For 13 crystals of space group R3m that contain nitrogen, the table shows the density, bulk modulus and volume per atom. These were obtained from PBEsol calculations in Quantum ESPRESSO.

| crystal | density (g/cm³) | bulk modulus (GPa) | volume per atom (Å³) |
|---|---|---|---|
| ScInN2 | 5.26 | 142.09 | 14.809 |
| MgGeN2 | 4.33 | 137.79 | 11.982 |
| Sc2AlGaN4 | 5.03 | 225.30 | 10.016 |
| ZnSiN2 | 4.84 | 187.05 | 10.429 |
| AlBPN | 3.00 | 171.48 | 11.444 |
| AlBN2 | 3.34 | 252.78 | 8.191 |
| Sc2AlInN4 | 5.54 | 212.88 | 10.790 |
| NbRuCN | 8.70 | 271.22 | 10.493 |
| Al4PN3 | 3.03 | 148.07 | 12.387 |
| AlBAsN | 4.24 | 152.51 | 12.398 |
| AlBSbN | 5.00 | 115.60 | 14.405 |
| Y2ScInN4 | 6.26 | 180.78 | 13.045 |
| TlNO3 | 5.23 | 17.53 | 16.925 |

The volume per atom and the bulk modulus tend to move in opposite directions. Where the volume per atom is larger, the bulk modulus is mostly lower. Y2ScInN4 and MgGeN2 go against this tendency. The volume per atom of Y2ScInN4 is larger, 13.045 Å³ against 11.982 Å³. Yet its bulk modulus is higher, 180.78 GPa against 137.79 GPa. The same holds for NbRuCN and Sc2AlGaN4. The volume per atom of NbRuCN is 10.493 Å³, and that of Sc2AlGaN4 is 10.016 Å³. So NbRuCN has the larger volume per atom. But the bulk modulus of NbRuCN is higher, with 271.22 GPa against 225.30 GPa.